Let me start with what is in the table: 6 crystals of space group Pna2_1 and their band gap and effective electron mass, each value from a SIESTA calculation with PBEsol. For the structures, we used ones already relaxed with r2SCAN, a separate method from the one used here. Calculated with PBEsol, band gaps usually fall short of the measured ones.

| crystal | band gap (eV) | electron mass (mₑ) |
|---|---|---|
| Al2O3 | 5.0 | 0.38 |
| LiAlO2 | 5.0 | 0.46 |
| LiGaO2 | 3.3 | 0.40 |
| ZnGeN2 | 2.0 | 0.19 |
| ScInO3 | 2.6 | 0.37 |
| Ga2O3 | 2.3 | 0.23 |

- If we look down the effective electron mass column, LiAlO2 has the largest effective electron mass, 0.46 mₑ, while ZnGeN2 has the smallest effective electron mass, 0.19 mₑ.
- There's a trend here: go to a larger effective electron mass and the band gap tends to be larger too.
- One exception is LiGaO2 against Al2O3: LiGaO2 has the larger effective electron mass (0.40 mₑ against 0.38 mₑ), yet its band gap is smaller, 3.3 eV against 5.0 eV.